Crystals of two elements: Fermi velocity and density

The table lists the Fermi velocity and density of 14 crystals of two elements, all calculated with vdW-DF3-opt1 in Quantum ESPRESSO.

| crystal | mean Fermi velocity (×10⁵ m/s) | density (g/cm³) |
|---|---|---|
| Ti3In (P4/mmm) | 1.93 | 6.1 |
| RuW (Pmma) | 3.88 | 16.1 |
| NiW (Pmma) | 3.93 | 15.5 |
| TaPd (CsCl type) | 4.02 | 14.5 |
| TiTe2 (CdI2 type) | 4.32 | 6.4 |
| TaPd (P4/nmm) | 4.39 | 14.7 |
| PbS (CsCl type) | 4.66 | 8.5 |
| TaPd (R-3m) | 5.04 | 14.8 |
| Pd2Si (antifluorite) | 5.60 | 8.7 |
| IrW (Pmma) | 5.86 | 21.0 |
| PdTe (NiAs type) | 5.89 | 9.1 |
| PtTe (NiAs type) | 6.57 | 12.2 |
| AlNi (CsCl type) | 7.53 | 6.0 |
| HfN (rock salt) | 10.96 | 14.0 |

Knowing the density of a crystal here tells little about its Fermi velocity. Ti3In has the lowest Fermi velocity of the set and HfN the highest, with 1.93 ×10⁵ m/s and 10.96 ×10⁵ m/s. Ti3In and AlNi have nearly the same density, 6.1 g/cm³ and 6.0 g/cm³, but their Fermi velocity differs clearly: 1.93 ×10⁵ m/s against 7.53 ×10⁵ m/s.